# Calculated densities of states near the Fermi level for crystals of three elements

This page collects 17 crystals of three elements together with their densities of states near the Fermi level, which we calculated with RPBE using Quantum ESPRESSO. The crystal structures used here had been relaxed beforehand with PBE. The mean atomic mass is not a result of the calculations but follows directly from the chemical formula.

```
crystal                     DOS within 0.2 eV of the Fermi level (states/eV per atom)  mean atomic mass (u)
SrRuSe3 (cubic perovskite)                                                      1.882                 85.12
TiMoSi2 (Pmc2_1)                                                                0.767                 50.00
Ni5PdSn2 (Pmm2)                                                                 0.651                 79.66
YScSb4 (Amm2)                                                                   0.536                103.48
AlNiCu2 (Cmmm)                                                                  0.516                 53.19
ZrTiN (Pmn2_1)                                                                  0.506                 51.03
AuGe2Pb2 (Aea2)                                                                 0.446                151.33
Pd2GeBi (Cm)                                                                    0.354                123.61
Cu5PdSn2 (Pmm2)                                                                 0.308                 82.70
Au5PdSn2 (Pmm2)                                                                 0.292                166.09
LaAl3Cu (I4mm)                                                                  0.285                 56.68
LaAl3Ag (I4mm)                                                                  0.277                 65.55
PdPtSi2 (P2_1/m)                                                                0.268                 89.42
LaAl3Au (I4mm)                                                                  0.263                 83.37
NiPdSi2 (Pmc2_1)                                                                0.262                 55.32
Ta2AsP (Imm2)                                                                   0.138                116.95
MoSiGe (I4mm)                                                                   0.134                 65.55
```

In this table the density of states near the Fermi level and the mean atomic mass show no clear relation to each other. Of all the crystals in the table, SrRuSe3 has the highest density of states near the Fermi level at 1.882 states/eV per atom, while MoSiGe has the lowest at 0.134 states/eV per atom. A clean trend appears in the series LaAl3Cu 0.285 states/eV per atom, LaAl3Ag 0.277 states/eV per atom, LaAl3Au 0.263 states/eV per atom: as one element is exchanged for the next one down its group, the density of states near the Fermi level goes down at each step.